Listed here are the maximum atomic spin moment and gap between filled and empty levels of 9 point defects in crystals that contain oxygen, each value calculated with RS-DDH in VASP. I had relaxed the crystal structures with r2SCAN before these calculations.

| crystal | crystal structure | defect | max. spin moment of an atom (μB) | gap between filled and empty levels (eV) |
|---|---|---|---|---|
| LiLa2FeO6 | R-3 | S-doped, cell of 40 atoms | 2.73 | 1.84 |
| LiTaO3 | R3c | Rh-doped, cell of 40 atoms | 1.06 | 0.00 |
| ZrSiO4 | I4_1/amd | Ta-doped, cell of 48 atoms | 0.78 | 2.98 |
| TaGa2SbO8 | Cmmm | Ga vacancy, cell of 23 atoms | 0.74 | 2.42 |
| Ba2TiPbO6 | Fm-3m | N-doped, cell of 30 atoms | 0.67 | 0.00 |
| InGaZnO4 | R3m | N interstitial, cell of 29 atoms | 0.54 | 2.03 |
| La2O3 | P-3m1 | 11.1% Si | 0.48 | 1.05 |
| MgAl2O4 | Cmcm | Na-doped, cell of 42 atoms | 0.36 | 1.51 |
| HfPbO3 | R3c | Al-doped, cell of 30 atoms | 0.24 | 1.41 |

In these data the gap between filled and empty levels shows no clear dependence on the maximum atomic spin moment.